I calculated the basal-plane lattice thermal conductivity at 300 K and shear modulus of 16 crystals of space group P3m1 that contain phosphorus with PBEsol, using VASP, and collected the results in the table below.

<table>
<tr><th>crystal</th><th>basal-plane lattice thermal conductivity at 300 K (W/(m K))</th><th>shear modulus (GPa)</th></tr>
<tr><td>B3SbAsP</td><td>196.71</td><td>114.27</td></tr>
<tr><td>AlBP2</td><td>58.80</td><td>71.52</td></tr>
<tr><td>Al2BP3</td><td>28.96</td><td>54.96</td></tr>
<tr><td>Al2BSbP2</td><td>63.90</td><td>53.12</td></tr>
<tr><td>AlGa2P3</td><td>54.61</td><td>50.37</td></tr>
<tr><td>InBSbP</td><td>37.89</td><td>47.43</td></tr>
<tr><td>Al3Ga3AsP5</td><td>44.41</td><td>46.67</td></tr>
<tr><td>AlGa2As2P</td><td>33.38</td><td>44.44</td></tr>
<tr><td>Ga2InP3</td><td>40.35</td><td>43.55</td></tr>
<tr><td>Al2GaAs2P</td><td>35.35</td><td>42.84</td></tr>
<tr><td>Al2InP3</td><td>37.53</td><td>40.34</td></tr>
<tr><td>GaInP2</td><td>42.72</td><td>39.40</td></tr>
<tr><td>AlIn3P4</td><td>34.01</td><td>34.06</td></tr>
<tr><td>Al2SbP</td><td>29.35</td><td>34.00</td></tr>
<tr><td>AlIn2SbP2</td><td>30.92</td><td>26.83</td></tr>
<tr><td>ScAlP2</td><td>9.49</td><td>14.82</td></tr>
</table>

The shear modulus ranges from 14.82 GPa for ScAlP2 up to 114.27 GPa for B3SbAsP. Most crystals with a higher basal-plane lattice thermal conductivity at 300 K also come out with a higher shear modulus.

GaInP2 has a higher basal-plane lattice thermal conductivity at 300 K than Al2BP3 (42.72 W/(m K) against 28.96 W/(m K)), yet its shear modulus is lower (39.40 GPa against 54.96 GPa). I split the table into the 5 crystals that contain boron and the others. The mean shear modulus is 68.26 GPa for the first group and 37.94 GPa for the second.